## Mean nearest-neighbour distance and surface energy across films that contain bismuth

What follows are the calculated mean nearest-neighbour distance and surface energy of 8 films that contain bismuth. The method was PET-OMat-S, and the program was UPET.

```
crystal,crystal structure,film,mean nearest-neighbour distance (Å),surface energy (J/m²)
Rb3Bi(0001),P6_3/mmc,5.8 Å,3.892,0.136
Ba2InBi(010),Amm2,10.6 Å,3.356,0.418
InSnBi(100),I4mm,9.0 Å,3.215,0.331
ScBi(001),rock salt,5.9 Å,2.988,0.437
Ge2BiSbTe5(010),Cm,6.2 Å,2.805,0.051
IrBi2(010),P2_1/c,13.6 Å,2.716,0.629
NiBi(10-10),NiAs type,14.2 Å,2.635,0.777
B3BiSbAs(11-20),P3m1,3.7 Å,2.110,0.738
```

As a rule, the mean nearest-neighbour distance is smaller where the surface energy is higher. Ba2InBi(010) and Ge2BiSbTe5(010) go against this tendency. Ba2InBi(010) has the higher surface energy, 0.418 J/m² against 0.051 J/m². Yet its mean nearest-neighbour distance is larger, 3.356 Å against 2.805 Å. At the top of the mean nearest-neighbour distance scale sits Rb3Bi(0001), with 3.892 Å. At the bottom sits B3BiSbAs(11-20), with 2.110 Å.